I calculated band gaps for 13 crystals with the half-Heusler structure with PBE, using FLEUR MaX-R8.1. The results are collected in the table below. Before these calculations, I had relaxed the crystal structures with PBEsol. I did not calculate the mean atomic mass. It is taken from the formula of each crystal.

<table>
<tr><th>crystal</th><th>band gap (eV)</th><th>mean atomic mass (u)</th></tr>
<tr><td>TiNiSi</td><td>0.80</td><td>45</td></tr>
<tr><td>VNiSi</td><td>0.00</td><td>46</td></tr>
<tr><td>ZnAlCo</td><td>0.00</td><td>50</td></tr>
<tr><td>TiNiGe</td><td>0.68</td><td>60</td></tr>
<tr><td>NbNiSi</td><td>0.00</td><td>60</td></tr>
<tr><td>ZrCoAs</td><td>1.24</td><td>75</td></tr>
<tr><td>TiNiSn</td><td>0.47</td><td>75</td></tr>
<tr><td>VFeSb</td><td>0.35</td><td>76</td></tr>
<tr><td>NbCoSn</td><td>1.03</td><td>90</td></tr>
<tr><td>CoCuPt</td><td>0.00</td><td>106</td></tr>
<tr><td>GdNiSb</td><td>0.29</td><td>113</td></tr>
<tr><td>MnPtSn</td><td>0.00</td><td>123</td></tr>
<tr><td>YPtBi</td><td>0.00</td><td>164</td></tr>
</table>

For the series TiNiSi 0.80 eV, TiNiGe 0.68 eV, TiNiSn 0.47 eV, in which one element moves down its group, I find that the band gap decreases steadily. The band gap and the mean atomic mass do not appear to be related in any clear way here. For the 3 crystals that contain platinum, the band gap averages 0.00 eV. For all other crystals in the table it averages 0.49 eV.